## Density, formation energy and mean nearest-neighbour distance across crystals that contain lanthanum

SevenNet-0 calculations in SevenNet gave the density, formation energy and mean nearest-neighbour distance listed here for 12 crystals that contain lanthanum. The mean atomic mass column is derived from the formula, not computed.

```
crystal,structure,density (g/cm³),formation energy (eV/atom),mean atomic mass (u),mean nearest-neighbour distance (Å)
LaSc2Al2Bi3O12,P-4,7.54,-2.498,55.1,2.0401
KLaHf2O6,Amm2,7.42,-3.333,63.1,2.1974
La3LuO6,P3m1,7.30,-3.474,68.8,2.3546
NaLaHfSnO6,F-43m,6.75,-2.648,55.5,2.2127
La3TiAl2O9,P-3m1,6.37,-3.290,44.2,2.0670
La3Ti2N3O4,I-4m2,6.34,-2.545,51.5,2.1549
LaAgO2,P6_3/mmc,5.84,-2.238,69.7,2.1657
KLaZrSnO6,I4/mmm,5.66,-2.677,48.4,2.2201
La3ScO6,R-3,5.55,-3.514,55.8,2.2355
SrLiLaZr3O9,P3m1,4.88,-3.128,43.4,2.1233
LiLaO2,P3m1,4.37,-2.733,44.5,2.2694
Cs2LiLaI6,Fm-3m,4.20,-1.630,117.3,3.2756
```

Of all entries, Cs2LiLaI6 has the highest formation energy (-1.630 eV/atom) and La3ScO6 the lowest formation energy (-3.514 eV/atom). The formation energy says little about the mean atomic mass in this set of crystals.